**Table of surface energy and mean nearest-neighbour distance for films with (10-11) faces**

Calculated values only: surface energy and mean nearest-neighbour distance of 15 films with (10-11) faces, obtained with LAMMPS 22 Jul 2025 at the EAM level.

```
crystal        crystal structure    film  surface energy (J/m²)  mean nearest-neighbour distance (Å)
Ag(10-11)               P6_3/mmc   9.0 Å                    0.7                                 2.86
Ag2Au(10-11)           CdI2 type   4.8 Å                    0.9                                 2.78
AgAu(10-11)                 R-3m  10.1 Å                    1.0                                 2.79
AgAu4(10-11)                R-3m   7.6 Å                    1.1                                 2.75
AlAg4(10-11)                R-3m  10.0 Å                    1.1                                 2.80
Zr(10-11)                    hcp  12.1 Å                    1.3                                 3.16
Ni3Au2(10-11)               R-3m   9.4 Å                    1.3                                 2.52
Cu4Au(10-11)                R-3m   6.9 Å                    1.4                                 2.51
AlNi(10-11)               P6/mmm   7.6 Å                    1.6                                 2.44
FeCu4(10-11)                R-3m   8.8 Å                    1.7                                 2.50
FeNi(10-11)                 R-3m   6.4 Å                    1.7                                 2.47
Ni(10-11)                    hcp   3.7 Å                    1.8                                 2.44
Ni2Pt(10-11)               P-3m1   6.4 Å                    2.4                                 2.47
NiCu4(10-11)                R-3m   4.3 Å                    2.4                                 2.45
Ru(10-11)                    hcp  10.2 Å                    3.0                                 2.64
```

- Broadly, where the surface energy is higher, the mean nearest-neighbour distance is smaller.
- Ru(10-11) and AlNi(10-11) go against this: Ru(10-11) has the higher surface energy (3.0 J/m² against 1.6 J/m²), yet its mean nearest-neighbour distance is larger, 2.64 Å against 2.44 Å.
- Compare Zr(10-11) with Ag2Au(10-11) as well. The surface energy of Zr(10-11) is higher (1.3 J/m² vs 0.9 J/m²), while the mean nearest-neighbour distance of Zr(10-11) is larger (3.16 Å vs 2.78 Å).